## Survey of band gap, mean nearest-neighbour distance and formation energy in crystals that contain oxygen

The table lists the band gap, mean nearest-neighbour distance and formation energy of 6 crystals that contain oxygen, calculated with LDA in VASP.

```
crystal             band gap (eV)  mean nearest-neighbour distance (Å)  formation energy (eV/atom)
Y2Si3O9 (P6_3/mcm)            4.6                                 1.72                      -3.477
TiAl2BiO6 (P4/mmm)            0.0                                 1.95                      -2.543
NbRuO4 (Cmmm)                 0.0                                 1.98                      -2.228
LiLaSb2O7 (I-4m2)             0.3                                 2.02                      -2.266
InAgO (Cmme)                  0.0                                 2.13                      -0.430
LaYO3 (P-6m2)                 1.6                                 2.30                      -3.616
```

A higher formation energy generally goes with a smaller band gap. The trend does not hold for Y2Si3O9 against LaYO3. Although Y2Si3O9 has a higher formation energy, -3.477 eV/atom compared with -3.616 eV/atom, its band gap of 4.6 eV is larger than the 1.6 eV of LaYO3. LDA usually underestimates band gaps relative to measurement.